Collected below are the ionisation energy, minimum direct gap and electron affinity of 9 films that contain germanium, obtained from LDA calculations carried out with PySCF. The crystal structures had been relaxed beforehand with PBEsol.

| crystal | crystal structure | film | ionisation energy (eV) | minimum direct gap (eV) | electron affinity (eV) |
|---|---|---|---|---|---|
| Ge2SnS3(11-20) | P3m1 | 5.8 Å | 4.897 | 0.73 | 4.366 |
| Si2GeSn(11-20) | R3m | 6.1 Å, H-capped | 4.719 | 1.46 | 3.304 |
| GeSnO4(010) | Cmmm | 9.8 Å | 7.704 | 0.79 | 6.928 |
| Ge3S2O4(101) | – | 7 Å, S at the surface | 6.279 | 0.99 | 5.322 |
| Ge2SeS(010) | Cm | 3.8 Å | 5.308 | 1.43 | 4.367 |
| GeSn4Te2S3(010) | R3m | 6.2 Å | 4.790 | 0.56 | 4.307 |
| GeO2(0001) | P3_221 | 7.6 Å | 8.651 | 2.59 | 6.132 |
| GePbSeS(100) | Pmn2_1 | 8.1 Å | 4.954 | 0.77 | 4.185 |
| Ge2Sb2Te5(010) | Cm | 6.0 Å | 4.603 | 0.50 | 4.125 |

The table shows a general tendency for the electron affinity to rise with the ionisation energy, even if individual crystals depart from it. A comparison of Si2GeSn(11-20) with Ge2Sb2Te5(010) runs the other way. With 4.719 eV against 4.603 eV, the ionisation energy of Si2GeSn(11-20) is higher, while its electron affinity, 3.304 eV against 4.125 eV, is smaller. Taken together, the 3 crystals that contain oxygen reach a mean ionisation energy of 7.545 eV. For the remaining crystals the mean is 4.878 eV. At the upper end of the ionisation energy values stands GeO2(0001) with 8.651 eV. The lower end is held by Ge2Sb2Te5(010), with 4.603 eV.